### Computed density and mean nearest-neighbour distance for crystals of two elements

I calculated the density and mean nearest-neighbour distance of 16 crystals of two elements with PET-OMat-S+D3(BJ) in UPET 0.3.1 and list the results in the table below. Unlike the other columns, the mean atomic mass requires no calculation and is derived from the formula alone.

| crystal | structure | density (g/cm³) | mean atomic mass (u) | mean nearest-neighbour distance (Å) |
|---|---|---|---|---|
| BiI3 | R-3 | 5.81 | 147.4 | 3.083 |
| SbI3 | P-31m | 5.13 | 125.6 | 3.031 |
| VI2 | CdI2 type | 5.51 | 101.6 | 2.814 |
| CuI | P4/nmm | 6.44 | 95.2 | 2.641 |
| NbAs2 | C2/m | 7.56 | 80.9 | 2.604 |
| AlTe | C2/m | 4.23 | 77.3 | 2.608 |
| Zn3P2 | P4_2/nmc | 4.77 | 51.6 | 2.343 |
| AlAs | zinc blende | 3.71 | 51.0 | 2.455 |
| GaS | R-3m | 3.93 | 50.9 | 2.346 |
| SnO2 | P4_2/nmc | 7.16 | 50.2 | 2.044 |
| TiCl4 | C2/c | 2.55 | 37.9 | 2.254 |
| SiS2 | P2_1/c | 2.29 | 30.7 | 2.138 |
| TiC | zinc blende | 3.84 | 29.9 | 2.033 |
| TiO2 | P3_221 | 2.22 | 26.6 | 1.817 |
| SiO2 | P3_121 | 2.63 | 20.0 | 1.623 |
| SiC3 | P-6m2 | 2.27 | 16.0 | 1.632 |

In general, the density is higher where the mean atomic mass is higher, although the trend is not strict. An exception is found for SbI3 and SnO2: the mean atomic mass of SbI3 is higher (125.6 u against 50.2 u), yet its density is lower (5.13 g/cm³ against 7.16 g/cm³). I find SbI3 less dense than SnO2 despite its heavier atoms. The reason is the volume per atom, 40.694 Å³ for SbI3 against 11.658 Å³ for SnO2, since density is the mean atomic mass divided by that volume.